**Notes on effective electron mass and minimum direct gap of sheets that contain sulfur**

Below are the effective electron mass and minimum direct gap for 6 sheets that contain sulfur. All values are my own calculations, done with rev-vdW-DF2 in CP2K. Structure relaxation was done earlier, with PBE+D3(BJ).

| crystal | form | electron mass (mₑ) | minimum direct gap (eV) |
|---|---|---|---|
| ZrSeS | single layer | 0.39 | 1.216 |
| WS2 | 2 layers | 0.60 | 1.905 |
| Hf2TiS6 | single layer | 0.49 | 0.586 |
| PtS2 | 2 layers | 0.36 | 1.219 |
| W2MoSe3S3 | 2 layers | 0.80 | 1.403 |
| WSeS | 2 layers | 0.61 | 1.189 |

I see no clear relation between minimum direct gap and effective electron mass in this table. The minimum direct gap ranges from 0.586 eV for Hf2TiS6 to 1.905 eV for WS2. The 3 crystals that contain tungsten have a mean minimum direct gap of 1.499 eV, the others one of 1.007 eV.